Computed change in volume per atom, substitution energy and distance to the site's neighbours of selected point defects in crystals that contain sulfur

Below are the change in volume per atom, substitution energy and distance to the site's neighbours of 8 point defects in crystals that contain sulfur. All values were calculated with PET-OMat-S+D3(BJ) in UPET 0.3.1.

```
crystal     crystal structure                                                                defect  change in volume (%)  substitution energy (eV)  mean distance to neighbours (Å)
WMoTe2S2                P-6m2                                            Nb-doped, cell of 24 atoms                 0.164                     -1.15                            2.487
MoS2                 P6_3/mmc   W-doped, +1.5% biaxial strain in the (0001) plane, cell of 24 atoms                 0.077                      0.18                            2.409
MgZn2S3                   R3m                                            Cu-doped, cell of 24 atoms                -0.717                      1.73                            2.308
ZrPtS4                   P3m1                                            Nb-doped, cell of 24 atoms                -2.034                      1.91                            2.491
WMoSe3S                    Cm                                            Sb-doped, cell of 24 atoms                 1.887                      2.14                            2.747
TiSnS4                  P-3m1  As-doped, −1.2% biaxial strain in the (0001) plane, cell of 24 atoms                -1.359                      2.15                            2.592
CdS                  wurtzite                                            As-doped, cell of 36 atoms                 0.907                      2.22                            2.549
W2Mo2Se5S3               P3m1                                            In-doped, cell of 36 atoms                 1.942                      3.92                            2.680
```

The highest substitution energy belongs to In-doped W2Mo2Se5S3, at 3.92 eV, while Nb-doped WMoTe2S2 has the lowest, at -1.15 eV. Crystals with a larger distance to the site's neighbours mostly have a higher substitution energy as well. An exception is Nb-doped WMoTe2S2, whose distance to the site's neighbours of 2.487 Å is larger than that of Cu-doped MgZn2S3 (2.308 Å), while its substitution energy, -1.15 eV, is lower than that of Cu-doped MgZn2S3, 1.73 eV. Another exception is found for Sb-doped WMoSe3S. With 2.747 Å, its distance to the site's neighbours is larger than the 2.549 Å of As-doped CdS, but its substitution energy (2.14 eV) is lower than that of As-doped CdS (2.22 eV). With a distance to the site's neighbours of 2.487 Å, Nb-doped WMoTe2S2 is very close to Nb-doped ZrPtS4 (2.491 Å), but its substitution energy of -1.15 eV differs clearly from the 1.91 eV of Nb-doped ZrPtS4. The defects are neutral, and their energies are given for atoms exchanged with the pure elements.